For 9 crystals that contain lead, the band gaps given here were computed with WC, using GPAW 26.7.0. The geometries are taken from an earlier relaxation carried out with PBE. Mean atomic masses are listed for reference. They follow from the formulas rather than from the calculations. Calculations of this kind do not show whether all of these crystals can actually be made, and some of them exist only on paper.

```
crystal              band gap (eV)  mean atomic mass (u)
PbBi (WC type)                0.00                   208
Hg3PbTe2Se2 (Pm)              0.23                   153
CoAg2Pb (Heusler)             0.00                   120
Zr2Pb2P3Cl3 (P-6m2)           0.00                    80
MgPbS2 (P4/mmm)               0.00                    74
PbZrO3 (P4mm)                 2.10                    69
Ti2SnPb3O9 (Cm)               2.12                    65
PbSb2O6 (R-3m)                2.20                    61
SiPbO4 (P2_1)                 1.10                    50
```

The mean atomic mass and the band gap largely move against each other, and a smaller band gap is found mostly among the crystals whose mean atomic mass is higher. Compare Hg3PbTe2Se2 with MgPbS2. The former has the higher mean atomic mass, 153 u against 74 u, but its band gap is larger, 0.23 eV against 0.00 eV. A mean band gap of 1.88 eV is found for the 4 crystals that contain oxygen, compared with 0.05 eV for all other entries.